Crystals of space group Cm and their density, formation energy and volume per atom

We report the density, formation energy and volume per atom of 10 crystals of space group Cm. The values were obtained from PBEsol calculations in GPAW.

```
crystal      density (g/cm³)  formation energy (eV/atom)  volume per atom (Å³)
Ti3Si3C5                 4.3                       −0.07                 10.17
Ni7IrSi8                 7.0                       −0.60                 12.21
CoNi4Pt3Si8              8.8                       −0.64                 13.00
TaNb2Al7Co2              6.3                       −0.24                 14.79
TaNb3As4P4               7.3                       −0.67                 16.65
Ni3Sn2Sb2                8.8                       −0.26                 17.70
Si5Ge6Sn                 4.3                        0.04                 22.47
Ge7Sn                    5.4                        0.04                 24.30
Al2InBi2As               6.1                       −0.04                 30.27
AlGaInSb3                5.2                       −0.10                 30.54
```

The mean density is 8.2 g/cm³ among the 3 crystals that contain nickel and 5.6 g/cm³ among the others. In most cases, the crystals with the higher formation energy have the lower density. Ge7Sn and Ti3Si3C5 run against this tendency. Ge7Sn has the higher formation energy of the two (0.04 eV/atom against −0.07 eV/atom), yet its density is higher (5.4 g/cm³ against 4.3 g/cm³). Al2InBi2As and AlGaInSb3 likewise run against the tendency. With −0.04 eV/atom, Al2InBi2As has a higher formation energy than AlGaInSb3, which has −0.10 eV/atom. Nevertheless, the density of Al2InBi2As is higher: 6.1 g/cm³ versus 5.2 g/cm³.